Computed change in volume per atom, distance to the site's neighbours and maximum gap near the Fermi level of selected point defects in crystals that contain aluminium

The data set contains 6 point defects in crystals that contain aluminium. For each, the change in volume per atom, distance to the site's neighbours and maximum gap near the Fermi level were calculated with PBE, using SIESTA.

| crystal | crystal structure | defect | change in volume (%) | mean distance to neighbours (Å) | max. gap near the Fermi level (eV) |
|---|---|---|---|---|---|
| Al3Ga4As7 | Cm | Ge-doped, cell of 28 atoms | 1.365 | 2.58 | 0.386 |
| HgAl2Se4 | C2 | 25% Sn, +3% biaxial strain in the (110) plane | 3.773 | 2.76 | 0.698 |
| Sc4AlInN6 | Cm | 12.5% Cd | 1.576 | 2.37 | 1.407 |
| NbAlPb2O6 | P4/mmm | 16.7% F | 1.754 | 2.02 | 1.694 |
| CsAlH4 | Pnma | Co-doped, cell of 24 atoms | −15.963 | 1.54 | 2.218 |
| AlN | zinc blende | 12.5% Ge | 1.714 | 1.95 | 3.047 |

AlN with 12.5% Ge shows the largest maximum gap near the Fermi level in the set, 3.047 eV, while Ge-doped Al3Ga4As7 shows the smallest, 0.386 eV. A larger maximum gap near the Fermi level goes, for most of the crystals, with a smaller distance to the site's neighbours. One case that departs from this is HgAl2Se4 with 25% Sn, whose maximum gap near the Fermi level of 0.698 eV exceeds the 0.386 eV of Ge-doped Al3Ga4As7, while its distance to the site's neighbours of 2.76 Å is larger than the 2.58 Å of Ge-doped Al3Ga4As7.